## Calculated density, density of states near the Fermi level and lattice parameter a of crystals of space group P3m1 that contain tellurium

This table collects calculated density, density of states near the Fermi level and lattice parameter a for 8 crystals of space group P3m1 that contain tellurium. The calculations were carried out in CP2K with optB88-vdW.

| crystal | density (g/cm³) | DOS within 0.2 eV of the Fermi level (states/eV per atom) | a (Å) |
|---|---|---|---|
| ZrTeSe | 5.7 | 0.169 | 3.9024 |
| Hf2TeSeS2 | 6.9 | 0.180 | 3.7450 |
| HfWTe3S | 8.0 | 0.250 | 3.6735 |
| ScInGe2Te5 | 5.6 | 0.408 | 4.1982 |
| ReWTe3S | 8.7 | 0.411 | 3.5607 |
| PdTeSe | 7.4 | 0.459 | 3.9812 |
| TaWTe2Se2 | 8.6 | 0.507 | 3.5500 |
| TaNbTe2Se2 | 7.4 | 0.979 | 3.6136 |

- Of the crystals in the table, ScInGe2Te5 has the largest lattice parameter a (4.1982 Å) and TaWTe2Se2 has the smallest lattice parameter a (3.5500 Å).
- On the whole, crystals with a larger lattice parameter a have a lower density, although the pattern is not perfect.
- One exception concerns PdTeSe and Hf2TeSeS2. The lattice parameter a is larger for PdTeSe (3.9812 Å) than for Hf2TeSeS2 (3.7450 Å), while the density of PdTeSe, at 7.4 g/cm³, is higher than that of Hf2TeSeS2, at 6.9 g/cm³.
- The 3 crystals that contain tungsten have a mean lattice parameter a of 3.5947 Å, whereas the others have a mean of 3.8881 Å.